## The mean nearest-neighbour distance and density of crystals that contain oxygen

This table gives calculated values of the mean nearest-neighbour distance and density for 20 crystals that contain oxygen. The calculations were carried out with PET-OMAD-S in UPET. The mean atomic mass is derived from the composition given by the formula, not from any calculation.

\begin{tabular}{lrrr}
\hline
crystal & mean nearest-neighbour distance (Å) & density (g/cm³) & mean atomic mass (u) \\
\hline
CrSO6 (P4mm) & 1.5564 & 2.83 & 22.5 \\
BiPO4 (Cmcm) & 1.6924 & 6.30 & 50.7 \\
CrWO6 (P4cc) & 1.7206 & 5.41 & 41.5 \\
ZrSiO4 (I4\_1/a) & 1.7389 & 5.19 & 30.6 \\
TaVO5 (I4mm) & 1.7976 & 4.36 & 44.6 \\
NaAuRe2O8 (I-4) & 1.8617 & 7.26 & 60.0 \\
Ba3SrMo4O16 (P1) & 1.9238 & 4.95 & 47.5 \\
TiWO4 (Pnc2) & 1.9553 & 7.63 & 49.3 \\
LiNbO3 (R-3c) & 1.9669 & 4.64 & 29.6 \\
MgZnO2 (Pmn2\_1) & 1.9706 & 4.26 & 30.4 \\
MgZn7O8 (P3m1) & 1.9709 & 5.35 & 38.1 \\
Y2Hf2O7 (C2/m) & 2.0046 & 6.13 & 58.8 \\
Mg2SnO4 (Imma) & 2.0233 & 4.72 & 33.0 \\
SnO2 (Pbcn) & 2.0409 & 7.00 & 50.2 \\
Zr3Ti2Pb5O15 (Cm) & 2.0550 & 8.04 & 65.8 \\
SnO2 (rutile) & 2.0667 & 6.85 & 50.2 \\
NaTaO3 (cubic perovskite) & 2.1368 & 6.81 & 50.4 \\
ZrTiPb2O6 (P4/mmm) & 2.1380 & 8.19 & 64.9 \\
Ba2LaTaO6 (Fm-3m) & 2.2423 & 6.93 & 69.1 \\
K2Sr3La2O7 (Immm) & 2.4247 & 4.78 & 52.2 \\
\hline
\end{tabular}

A higher density usually goes together with a higher mean atomic mass in this table. Not every pair follows this rule. With 7.63 g/cm³ against 6.13 g/cm³, TiWO4 has a higher density than Y2Hf2O7, but its mean atomic mass is lower: 49.3 u compared with 58.8 u. Despite its heavier atoms, Y2Hf2O7 has the lower density. Each atom of Y2Hf2O7 takes up 15.93 Å³, while each atom of TiWO4 takes up 10.72 Å³, and this difference accounts for the result.